Results for crystals of space group R3m that contain sulfur: minimum direct gap and mean nearest-neighbour distance

The table lists minimum direct gap and mean nearest-neighbour distance for 14 crystals of space group R3m that contain sulfur, calculated with PBE in VASP. Not all of the crystals listed here are necessarily possible to make, and calculations of this kind cannot tell. Some exist only on paper.

| crystal | minimum direct gap (eV) | mean nearest-neighbour distance (Å) |
|---|---|---|
| Cu3TeS3Cl | 0.964 | 2.3321 |
| MgZn3SeS3 | 1.581 | 2.3869 |
| MgZn3HgS5 | 0.935 | 2.3887 |
| Zn4CdTe2S3 | 0.331 | 2.4331 |
| Zn3Cd5SeS7 | 1.066 | 2.4619 |
| NbAu3Se3S | 0.967 | 2.4733 |
| Zn5Te2Se2S | 0.394 | 2.4827 |
| ZnCd3Se3S | 0.695 | 2.5083 |
| KNbS3 | 1.385 | 2.5118 |
| AgSbS2 | 1.043 | 2.5819 |
| Zr4SeS7 | 0.384 | 2.5846 |
| Mg5Zn3S8 | 0.968 | 2.5878 |
| LuTlSeS | 2.155 | 2.8746 |
| Pb4TeSeS2 | 0.582 | 3.0680 |

The largest minimum direct gap in the table belongs to LuTlSeS, at 2.155 eV. At the other end is Zn4CdTe2S3, with 0.331 eV. The mean nearest-neighbour distances do not follow the minimum direct gaps in any recognisable pattern. Of the crystals in the table, 4 contain tellurium. Their mean minimum direct gap is 0.568 eV, and that of the others is 1.118 eV.